**Crystals that contain magnesium and their computed formation energy and band gap**

We calculated formation energy and band gap for 14 crystals that contain magnesium. The method was PBE, and the program was CP2K. Unlike the other columns, the mean atomic mass follows from the formula and was not calculated.

```
crystal           mean atomic mass (u)  formation energy (eV/atom)  band gap (eV)
Ba2MgF6 (P-3m1)                  45.88                       -3.59           5.01
MgHf2O5 (Cmcm)                   57.66                       -3.35           5.03
CaMgWMoO8 (I-4)                  39.35                       -2.44           3.15
Ca2MgZn2O5 (R3m)                 31.52                       -2.10           1.47
Mg3ZnCdO5 (Cm)                   33.07                       -1.99           1.50
MgZn5O6 (Cm)                     37.27                       -1.60           1.05
MgSn5O6 (Cm)                     59.49                       -1.34           1.27
MgZn2Cd3O6 (C2)                  49.02                       -1.33           0.30
Mg6CdS7 (R-3m)                   34.48                       -1.29           1.88
Mg2CdAs2 (P-4m2)                 62.17                       -0.35           0.00
MgPbC2N4 (C2/m)                  38.94                       -0.24           0.98
MgGeC2N4 (C2/m)                  22.12                       -0.19           1.04
LuMg6Sc (P-6m2)                  45.72                       -0.03           0.00
Mg7Zr (Fm-3m)                    32.67                        0.05           0.00
```

Sorting by the band gap roughly sorts the crystals by the formation energy in reverse. Mg6CdS7 and MgZn5O6 go against the tendency. The band gap is larger for Mg6CdS7, at 1.88 eV against 1.05 eV. Its formation energy is still higher, at -1.29 eV/atom against -1.60 eV/atom. A further exception is MgGeC2N4 compared with MgZn2Cd3O6. The band gap of MgGeC2N4 is larger: 1.04 eV versus 0.30 eV. Its formation energy is still higher: -0.19 eV/atom versus -1.33 eV/atom.